Volume per atom, elastic constant C44 and elastic constant C11 for a set of crystals of four elements

The entries in the table are the volume per atom, elastic constant C44 and elastic constant C11 of 8 crystals of four elements, computed with PET-MAD-S 1.6 in UPET 0.3.1.

| crystal | structure | volume per atom (Å³) | C44 (GPa) | C11 (GPa) |
|---|---|---|---|---|
| Rb2CuBiCl6 | P4/mmm | 29.26 | 10 | 61.93 |
| LuYMgOs | F-43m | 21.32 | 26 | 129.79 |
| HfTa2Nb2C5 | R-3m | 11.41 | 204 | 461.69 |
| RbWP2F | P4/mmm | 19.78 | 50 | 441.93 |
| Zr2Nb3C2N3 | I4mm | 11.64 | 102 | 399.84 |
| Si5Ge2SnC4 | P3m1 | 14.29 | 69 | 228.01 |
| Ti2TaWN2 | P4mm | 12.24 | 105 | 348.26 |
| TiTa5Al2C4 | P3m1 | 13.11 | 156 | 292.30 |

The volume per atom ranges from 11.41 Å³ for HfTa2Nb2C5 to 29.26 Å³ for Rb2CuBiCl6. On the whole, the volume per atom is smaller where the elastic constant C44 is higher. The trend does not hold for TiTa5Al2C4 and Zr2Nb3C2N3. With 156 GPa, TiTa5Al2C4 has the higher elastic constant C44 (against 102 GPa for Zr2Nb3C2N3), but its volume per atom is larger: 13.11 Å³ against 11.64 Å³. If we separate the 4 crystals that contain carbon from the others, their mean volume per atom is 12.61 Å³ against 20.65 Å³.

Calculations of this kind cannot tell us whether all of these crystals can actually be made, and some of them exist only on paper.